Computed volume per atom, density and formation energy for crystals that contain magnesium

For 10 crystals that contain magnesium, the table gives the volume per atom, density and formation energy as obtained from PET-OMAD-S calculations carried out with UPET. The column with the mean atomic mass is taken from the formula of each crystal rather than computed.

| crystal | structure | mean atomic mass (u) | volume per atom (Å³) | density (g/cm³) | formation energy (eV/atom) |
|---|---|---|---|---|---|
| CaMg3C8 | Immm | 17 | 13.71 | 2.1 | 0.419 |
| Ca3Mg5C16 | Fmmm | 18 | 14.28 | 2.1 | 0.359 |
| Mg8SeS7 | P3m1 | 31 | 22.97 | 2.2 | -1.392 |
| LiMgAs | Pnma | 35 | 19.54 | 3.0 | -0.726 |
| Mg6SiGe2 | Immm | 35 | 21.30 | 2.8 | -0.245 |
| Mg2Zn2SeS3 | P3m1 | 44 | 21.66 | 3.4 | -1.071 |
| Mg3Ru2 | P4_132 | 55 | 16.30 | 5.6 | -0.086 |
| Mg5Te3Se2 | C2/m | 66 | 23.53 | 4.7 | -0.983 |
| Lu2MgS4 | spinel | 72 | 22.92 | 5.2 | -1.754 |
| NaMg2AlTe4 | I-42m | 76 | 33.61 | 3.8 | -0.706 |

The volume per atom ranges from 13.71 Å³ for CaMg3C8 to 33.61 Å³ for NaMg2AlTe4. If the crystals are compared in pairs, the one with the larger volume per atom mostly has the higher mean atomic mass too.

Mg8SeS7 and Mg3Ru2 go against this trend. Mg8SeS7 has the larger volume per atom of the two (22.97 Å³ against 16.30 Å³), yet its mean atomic mass, 31 u, is lower than that of Mg3Ru2, 55 u. With 22.97 Å³ and 22.92 Å³, Mg8SeS7 and Lu2MgS4 are close in volume per atom, yet their mean atomic mass is 31 u and 72 u respectively.